The table lists 10 crystals of space group P3m1 that contain selenium with their lattice parameter a and minimum direct gap, calculated with rev-vdW-DF2 in Quantum ESPRESSO.

| crystal | a (Å) | minimum direct gap (eV) |
|---|---|---|
| W2TeSe3 | 3.36 | 1.117 |
| Mo2TeSe3 | 3.36 | 1.035 |
| WMo3Te2Se6 | 3.36 | 1.022 |
| Ga8Se5S3 | 3.72 | 0.921 |
| Pt2SeS3 | 3.61 | 0.809 |
| ScGeBi3Se7 | 4.06 | 0.622 |
| WMo2Te4Se2 | 3.45 | 0.567 |
| TiSn3Se5S3 | 3.73 | 0.368 |
| CdGeSb2Se5 | 4.06 | 0.221 |
| Ge2SbAsSe5 | 3.95 | 0.217 |

A larger minimum direct gap tends to go with a smaller lattice parameter a, though not in every case. Against the tendency, the lattice parameter a of Ga8Se5S3 is larger than that of WMo2Te4Se2 (3.72 Å against 3.45 Å), although Ga8Se5S3 has the larger minimum direct gap (0.921 eV against 0.567 eV). Averaged over the 3 crystals that contain germanium, the lattice parameter a is 4.02 Å. Over the remaining crystals it is 3.51 Å.

These results do not establish that every crystal listed can be made. Some have been described only on paper.